**Summary of calculated formation energy and mean nearest-neighbour distance in crystals that contain cobalt**

This table covers 10 crystals that contain cobalt. The formation energy and mean nearest-neighbour distance shown for each were computed with PET-OMat-S, and the runs were done in UPET 0.3.1.

<table>
<tr><th>crystal</th><th>structure</th><th>formation energy (eV/atom)</th><th>mean nearest-neighbour distance (Å)</th></tr>
<tr><td>Sc2CoSiN4</td><td>P-6m2</td><td>-0.79</td><td>1.9343</td></tr>
<tr><td>CoNi2Si6</td><td>Cmcm</td><td>-0.41</td><td>2.3213</td></tr>
<tr><td>Co3PdSi4</td><td>R3</td><td>-0.50</td><td>2.3445</td></tr>
<tr><td>V4Co4SiGe3</td><td>P-43m</td><td>-0.42</td><td>2.3657</td></tr>
<tr><td>CoGe</td><td>C2/m</td><td>-0.22</td><td>2.3975</td></tr>
<tr><td>CoGe</td><td>R-3m</td><td>-0.01</td><td>2.4662</td></tr>
<tr><td>Co2Cu2Ag</td><td>R-3m</td><td>0.16</td><td>2.5111</td></tr>
<tr><td>CoW</td><td>P4/mmm</td><td>0.05</td><td>2.6410</td></tr>
<tr><td>CoCuPt2</td><td>R-3m</td><td>-0.10</td><td>2.6457</td></tr>
<tr><td>CoPd3</td><td>C2/c</td><td>0.03</td><td>2.6533</td></tr>
</table>

There is a tendency for the formation energy and the mean nearest-neighbour distance to rise together, so a higher formation energy usually comes with a larger mean nearest-neighbour distance. One exception is Co2Cu2Ag, with a formation energy of 0.16 eV/atom and a mean nearest-neighbour distance of 2.5111 Å, compared with CoCuPt2, with a formation energy of -0.10 eV/atom and a mean nearest-neighbour distance of 2.6457 Å. Its formation energy is higher, but its mean nearest-neighbour distance is smaller. In this table, CoPd3 has the largest mean nearest-neighbour distance, at 2.6533 Å, and Sc2CoSiN4 the smallest, at 1.9343 Å.